## Results for crystals that contain cadmium: band gaps

Using VASP at the PBEsol+D3(BJ) level, we calculated the band gaps of 11 crystals that contain cadmium. The results are tabulated below. The geometries used here were obtained from an earlier relaxation with PBE. The mean atomic mass is derived from the formula alone and is included for reference.

| crystal | structure | band gap (eV) | mean atomic mass (u) |
|---|---|---|---|
| CdTe | wurtzite | 0.500 | 120.00 |
| CdHg5S6 | Pm | 0.000 | 108.98 |
| ZnCdTe2 | R3m | 0.521 | 108.25 |
| Cd7Te2Se2S3 | Imm2 | 0.224 | 92.59 |
| Cd2SeS | P3m1 | 0.570 | 83.96 |
| CdSnP2 | R3m | 0.000 | 73.27 |
| CdZnS2 | R3m | 1.138 | 60.48 |
| GaIn3Cd2O8 | R-3m | 0.871 | 54.79 |
| ZnCdO2 | P3m1 | 0.000 | 52.45 |
| Li2CdSiGe2 | R3m | 0.000 | 49.94 |
| MgZn4CdO6 | P3m1 | 0.327 | 41.19 |

CdHg5S6 and ZnCdTe2 have almost the same mean atomic mass (108.98 u and 108.25 u) but clearly different values of band gap (0.000 eV and 0.521 eV). There is no obvious connection between the mean atomic mass and the band gap of these crystals. It should be borne in mind that calculations of this kind leave open whether each crystal can be made, as some exist only on paper.